### Table of minimum direct gap, ionisation energy and electron affinity for films with (100) faces that contain oxygen

HSE06 calculations in VASP 6.6.1 gave the minimum direct gap, ionisation energy and electron affinity listed here for 11 films with (100) faces that contain oxygen. Relaxation of the structures had been done with PBEsol, ahead of the calculations listed here.

| crystal | crystal structure | film | minimum direct gap (eV) | ionisation energy (eV) | electron affinity (eV) |
|---|---|---|---|---|---|
| GeO2(100) | rutile | 8.9 Å | 3.98 | 9.813 | 5.867 |
| TiO2(100) | rutile | 11.5 Å | 3.66 | 8.676 | 5.019 |
| Mg3ZnSnO5(100) | – | 9 Å, Sn at the surface | 2.17 | 6.231 | 4.362 |
| SiO2(100) | Pna2_1 | 12.7 Å | 4.04 | 8.019 | 3.990 |
| Ti2CO2(100) | I-4m2 | 9.8 Å | 0.88 | 4.682 | 3.807 |
| MgZnO2(100) | Pmmn | 9.0 Å | 2.42 | 5.869 | 3.451 |
| ZrGeO4(100) | I-4m2 | 7.6 Å | 4.76 | 7.784 | 3.312 |
| LiGaO2(100) | Pna2_1 | 8.1 Å | 3.61 | 6.827 | 3.235 |
| ZrTiO4(100) | I-4m2 | 3.9 Å | 5.63 | 8.242 | 2.888 |
| LaZnSbO(100) | – | 8 Å, Sb at the surface | 1.23 | 3.304 | 2.079 |
| Ca4P2O(100) | I4/mmm | 4.5 Å | 1.55 | 3.349 | 1.797 |

Of the crystals listed, ZrTiO4(100) had the largest minimum direct gap, 5.63 eV, and Ti2CO2(100) the smallest minimum direct gap, 0.88 eV. On the whole, a higher ionisation energy went with a larger minimum direct gap in this table. Against this tendency, TiO2(100) had a higher ionisation energy than ZrGeO4(100) (8.676 eV and 7.784 eV) but a smaller minimum direct gap (3.66 eV and 4.76 eV).